Crystals of space group R-3c: band gap and formation energy

We calculated the band gap and formation energy of 7 crystals of space group R-3c with LDA, using VASP, and collect the values below.

| crystal | band gap (eV) | formation energy (eV/atom) |
|---|---|---|
| Ag2Cl3 | 0.000 | -0.5366 |
| LiS3N | 0.000 | -0.2147 |
| LiBiO3 | 0.788 | -1.5358 |
| In2O3 | 1.274 | -1.9281 |
| Ga2O3 | 2.995 | -2.2481 |
| La2O3 | 3.641 | -3.7315 |
| Al2O3 | 6.373 | -3.4918 |

No crystal in the table exceeds the formation energy of LiS3N, and none falls below that of La2O3. The table shows a tendency for the formation energy to drop as the band gap rises. Al2O3 and La2O3 go against this tendency. Al2O3 has the larger band gap (6.373 eV against 3.641 eV), yet its formation energy, -3.4918 eV/atom, is higher than that of La2O3, -3.7315 eV/atom.